**Computed substitution energy and change in volume per atom of selected point defects in crystals that contain aluminium**

The following table gives calculated substitution energy and change in volume per atom for 13 point defects in crystals that contain aluminium. The calculations used PBEsol and were carried out with Quantum ESPRESSO.

| crystal | crystal structure | defect | substitution energy (eV) | change in volume (%) |
|---|---|---|---|---|
| LaAlTe3 | I-4m2 | Sr-doped, cell of 25 atoms | 0.67 | 0.66 |
| AlGa2N3 | I-4m2 | Sn-doped, cell of 30 atoms | 4.68 | 3.58 |
| AlRu2Mo | Heusler | Ta-doped, cell of 32 atoms | -1.69 | 0.40 |
| Ti2AlN | P6_3/mmc | S-doped, cell of 32 atoms | 2.63 | 3.03 |
| GaAl3N4 | Pm | Zn-doped, cell of 32 atoms | 4.44 | 0.83 |
| Al2In3P5 | R3m | Sn-doped, cell of 30 atoms | 1.49 | 1.67 |
| MgZnAl4O8 | F-43m | Pb-doped, cell of 28 atoms | 7.83 | 6.52 |
| Sc2Al | P6_3/mmc | Ga-doped, cell of 36 atoms | -0.48 | -0.36 |
| AlGaO3 | Cm | Ge-doped, cell of 30 atoms | 5.38 | 2.76 |
| Al10WMo | P312 | Sn-doped, cell of 36 atoms | 1.13 | 1.55 |
| Al4As3P | Pmm2 | C-doped, −2.4% biaxial strain in the (001) plane, cell of 32 atoms | 2.07 | -2.12 |
| AlRu | CsCl type | Ni-doped, cell of 32 atoms | -0.34 | -0.60 |
| Ga3AlN4 | P3m1 | Mg-doped, cell of 32 atoms | 3.07 | 1.30 |

The substitution energy ranges from -1.69 eV for Ta-doped AlRu2Mo to 7.83 eV for Pb-doped MgZnAl4O8. A larger change in volume per atom goes, for most of the crystals, with a higher substitution energy. Sr-doped LaAlTe3 and C-doped Al4As3P run against the tendency: with a change in volume per atom of 0.66 % against -2.12 %, Sr-doped LaAlTe3 has the larger change in volume per atom, whereas its substitution energy, 0.67 eV against 2.07 eV, is lower. The energies listed refer to neutral defects, for which atoms are exchanged with the pure elements.